## Table of band gap, elastic constant C33 and Poisson's ratio for crystals that contain manganese

I ran PBEsol calculations in GPAW 26.7.0 for 15 crystals that contain manganese and collected their band gap, elastic constant C33 and Poisson's ratio in the table below.

\begin{tabular}{lrrr}
\hline
crystal & band gap (eV) & C33 (GPa) & Poisson's ratio \\
\hline
MnInBr3 (R3m) & 0.62 & 41 & 0.3108 \\
KLiMnS2 (I-4m2) & 0.28 & 48 & 0.2960 \\
MnInCl3 (R3m) & 0.73 & 49 & 0.3065 \\
KMnAgS2 (I-4m2) & 0.65 & 49 & 0.3277 \\
KMnCuS2 (I-4m2) & 0.16 & 56 & 0.2934 \\
MnInF3 (R3m) & 1.08 & 74 & 0.3649 \\
MnCd2 (P4/mmm) & 0.00 & 109 & 0.2917 \\
MnZnSe2 (P-3m1) & 0.00 & 119 & 0.3730 \\
MnZn2Au (P4/mmm) & 0.00 & 144 & 0.3495 \\
MnZn2 (P4/mmm) & 0.00 & 165 & 0.2898 \\
MnPt (P4/mmm) & 0.00 & 264 & 0.3053 \\
MnAl2Mo3 (P4mm) & 0.00 & 279 & 0.2878 \\
MnCr3AlGa (P4mm) & 0.00 & 306 & 0.2619 \\
MnSi2 (P4/mmm) & 0.00 & 380 & 0.2640 \\
MnFeNi (P3m1) & 0.00 & 575 & 0.2801 \\
\hline
\end{tabular}

- No crystal in the table exceeds MnFeNi in elastic constant C33 (575 GPa), and none falls below MnInBr3 (41 GPa).
- Elastic constant C33 and band gap broadly move in opposite directions. Most crystals with a higher elastic constant C33 have a smaller band gap.
- An example against the trend: MnInF3 has a higher elastic constant C33 than KLiMnS2, 74 GPa compared with 48 GPa, and still a larger band gap, 1.08 eV compared with 0.28 eV.